**Table: substitution energy and density of states near the Fermi level of point defects in crystals that contain nitrogen**

For 18 point defects in crystals that contain nitrogen, the substitution energy and density of states near the Fermi level were calculated with PBE using VASP 6.6.1. The results are tabulated below.

| crystal | crystal structure | defect | substitution energy (eV) | DOS within 0.4 eV of the Fermi level (states/eV per atom) |
|---|---|---|---|---|
| TaWMoN3 | R3 | Pb-doped, +0.75% biaxial strain in the (0001) plane, cell of 24 atoms | 3.5 | 0.4 |
| Hf4CN3 | Pm-3m | H-doped, cell of 32 atoms | 3.3 | 0.3 |
| Hf3TiN2 | Cc | Sn-doped, cell of 36 atoms | 3.0 | 0.5 |
| Nb4N3 | I4/mmm | S-doped, cell of 35 atoms | 2.6 | 0.4 |
| Zr6CN3 | R3 | Cl-doped, cell of 40 atoms | 2.4 | 0.5 |
| NbN | WC type | C-doped, −0.5% biaxial strain in the (0001) plane, cell of 54 atoms | 1.6 | 0.2 |
| Hf3Ti2N5 | C2/m | C-doped, cell of 30 atoms | 1.2 | 0.4 |
| HfN | NiAs type | F-doped, −3% biaxial strain in the (0001) plane, cell of 36 atoms | 1.0 | 0.3 |
| Y2BBr2N | – | P-doped, sheet, cell of 24 atoms | 0.9 | 0.2 |
| CrMo7N8 | Cm | C-doped, cell of 32 atoms | 0.8 | 0.4 |
| YPd3I2N2 | Cc | Te-doped, cell of 32 atoms | 0.7 | 0.4 |
| NbMoCN | P6_3mc | B-doped, cell of 32 atoms | 0.5 | 0.3 |
| Zr2CN | P-3m1 | Cl-doped, cell of 36 atoms | 0.5 | 0.3 |
| Ti2CN | R-3m | Hf-doped, cell of 28 atoms | 0.1 | 0.3 |
| TaNbN2 | P-6 | Zr-doped, cell of 36 atoms | −0.8 | 0.1 |
| Hf5C2N3 | C2/m | O-doped, cell of 30 atoms | −1.4 | 0.2 |
| ZrTi3N4 | Cmmm | O-doped, cell of 32 atoms | −1.8 | 0.4 |
| TaW2Mo2N5 | P-6m2 | Nb-doped, cell of 40 atoms | −2.4 | 0.5 |

At the top of the range for substitution energy stood Pb-doped TaWMoN3 with 3.5 eV, and at the bottom stood Nb-doped TaW2Mo2N5 with −2.4 eV. In this table, knowing the density of states near the Fermi level of a crystal said little about its substitution energy.

Each defect was neutral, and its energy referred to exchange of atoms with the pure elements.